Table of formation energy, mean nearest-neighbour distance, band gap and onset of strong absorption for crystals that contain scandium

We calculated the formation energy, mean nearest-neighbour distance, band gap and onset of strong absorption of 10 crystals that contain scandium with HSE06 in VASP 6.6.1. The table reports the results. The calculations leave open whether each of these crystals can be made. Some exist only as proposals on paper.

| crystal | formation energy (eV/atom) | mean nearest-neighbour distance (Å) | band gap (eV) | onset of absorption above 10 per μm (eV) |
|---|---|---|---|---|
| La2ScAlO6 (R-3) | -3.595 | 2.029 | 6.195 | 6.753 |
| ScCuS2 (I-42d) | -1.336 | 2.378 | 2.268 | 3.178 |
| Sc2CuAgS4 (I-4) | -1.305 | 2.409 | 2.506 | 3.323 |
| Sc2CuAgS4 (P222_1) | -1.303 | 2.421 | 2.449 | 3.328 |
| ScAgS2 (I-42d) | -1.279 | 2.483 | 2.867 | 3.683 |
| Sc3Ga5N8 (I-4m2) | -0.958 | 1.987 | 3.381 | 4.650 |
| ScInAg2S4 (P2/m) | -0.933 | 2.417 | 2.011 | 3.485 |
| ScAg2BiS4 (P2/m) | -0.798 | 2.681 | 1.630 | 2.655 |
| ScAg2SbS4 (P2/m) | -0.759 | 2.669 | 0.960 | 2.119 |
| ScAg2AsS4 (P2/m) | -0.697 | 2.618 | 0.844 | 2.040 |

Among these crystals, La2ScAlO6 reaches the highest onset of strong absorption. The crystal with the lowest onset of strong absorption is ScAg2AsS4. As a rule, a larger band gap goes with a higher onset of strong absorption, though the rule need not hold for every pair. Compare Sc2CuAgS4 (I-4) with ScInAg2S4. The band gap is 2.506 eV for Sc2CuAgS4 (I-4) and 2.011 eV for ScInAg2S4. The onset of strong absorption, however, is 3.323 eV for Sc2CuAgS4 (I-4) and 3.485 eV for ScInAg2S4, so it is lower for Sc2CuAgS4 (I-4). For the 7 crystals that contain silver, the mean onset of strong absorption is 2.948 eV. It is 4.860 eV for all other crystals. The onset of strong absorption climbs steadily in the series ScAg2AsS4 2.040 eV, ScAg2SbS4 2.119 eV, ScAg2BiS4 2.655 eV, in which one element descends its group.